Table of surface energy, work function, mean nearest-neighbour distance and density of states near the Fermi level for films that contain titanium

Below are 11 films that contain titanium with their surface energy, work function, mean nearest-neighbour distance and density of states near the Fermi level. The values come from calculations with LDA, run in CP2K.

| crystal | crystal structure | film | surface energy (J/m²) | work function (eV) | mean nearest-neighbour distance (Å) | DOS within 0.2 eV of the Fermi level (states/eV per atom) |
|---|---|---|---|---|---|---|
| Ti2CO(11-20) | R-3m | 9.0 Å | 3.1 | 3.44 | 2.0370 | 0.339 |
| TiN(110) | rock salt | 4.5 Å | 3.5 | 3.53 | 2.0264 | 0.541 |
| TiSi(010) | Cmmm | 8.3 Å | 1.5 | 3.81 | 2.5962 | 0.843 |
| Ti2N(001) | I4_1/amd | 6.7 Å | 2.4 | 3.74 | 2.0190 | 0.706 |
| TiNiSi2(100) | Pmn2_1 | 9.5 Å | 1.8 | 4.48 | 2.3547 | 0.470 |
| TiGe2(010) | Fddd | 8.5 Å | 1.6 | 4.51 | 2.5492 | 0.497 |
| TiMo(010) | Cmmm | 4.6 Å | 2.7 | 5.05 | 2.6042 | 1.032 |
| ZrTiSi2(010) | P2_1/m | 5.6 Å | 2.2 | 4.15 | 2.4665 | 0.522 |
| TiAg(110) | P4/nmm | 6.1 Å | 2.0 | 4.33 | 2.7484 | 1.216 |
| TiVSi4(110) | F222 | 4.0 Å | 2.2 | 4.23 | 2.4693 | 0.633 |
| TiSi2(010) | Fddd | 8.3 Å | 2.3 | 4.74 | 2.4764 | 0.517 |

Crystals with a larger mean nearest-neighbour distance mostly have a larger work function. The tendency does not hold for TiSi(010) and TiNiSi2(100). The mean nearest-neighbour distance of TiSi(010) is larger (2.5962 Å, against 2.3547 Å for TiNiSi2(100)). Its work function is smaller (3.81 eV, against 4.48 eV). The largest value of the mean nearest-neighbour distance is 2.7484 Å, for TiAg(110). The smallest is 2.0190 Å, for Ti2N(001).